# Lattice parameter a, formation energy and minimum direct gap of crystals of space group R3m that contain phosphorus

The table lists 6 crystals of space group R3m that contain phosphorus together with their lattice parameter a, formation energy and minimum direct gap, as calculated with rSCAN in VASP 6.6.1. Unlike the other columns, the mean atomic mass comes straight from the formula rather than from the calculations.

| crystal | a (Å) | formation energy (eV/atom) | minimum direct gap (eV) | mean atomic mass (u) |
|---|---|---|---|---|
| Al3GaAs2P2 | 3.938 | -0.65 | 2.1 | 45 |
| Al3In2As3P2 | 4.072 | -0.53 | 1.3 | 60 |
| In2AsP | 4.245 | -0.37 | 0.4 | 84 |
| Al2GaInP4 | 3.936 | -0.58 | 1.7 | 45 |
| Al3B2As3P2 | 3.697 | -0.27 | 0.8 | 39 |
| Al3Ga2As3P2 | 3.951 | -0.60 | 1.7 | 51 |

As a rough rule here, the larger the lattice parameter a, the higher the mean atomic mass. The lattice parameter a is largest for In2AsP and smallest for Al3B2As3P2, with values of 4.245 Å and 3.697 Å.